### Ionisation energy and band gap of films that contain oxygen

For 8 films that contain oxygen, the table gives the ionisation energy and band gap as calculated in SIESTA at the AM05 level. Before the calculations, each structure was relaxed using PBEsol.

```
crystal,crystal structure,film,ionisation energy (eV),band gap (eV)
SiO2(100),rutile,18.9 Å,8.4,4.46
BeO(10-10),wurtzite,9.3 Å,7.4,6.21
HfTiO4(100),P2_1,14.6 Å,7.1,2.30
HfO2(001),P2_1/c,10.3 Å,6.9,3.79
ZrHfO4(100),Cmmm,10.2 Å,6.8,2.49
CdSnO3(11-20),R-3,5.5 Å,6.6,1.41
Lu2Si2O7(110),C2/m,5.3 Å,6.2,3.68
InGaZnO4(11-20),R3m,5.0 Å,5.7,1.23
```

- Compared pair by pair, the crystal whose band gap is larger usually has the higher ionisation energy too.
- The tendency does not hold for Lu2Si2O7(110) and HfTiO4(100). Although Lu2Si2O7(110) has a larger band gap (3.68 eV against 2.30 eV), its ionisation energy of 6.2 eV is lower than the 7.1 eV of HfTiO4(100).
- Of all entries, BeO(10-10) has the largest band gap (6.21 eV) and InGaZnO4(11-20) the smallest band gap (1.23 eV).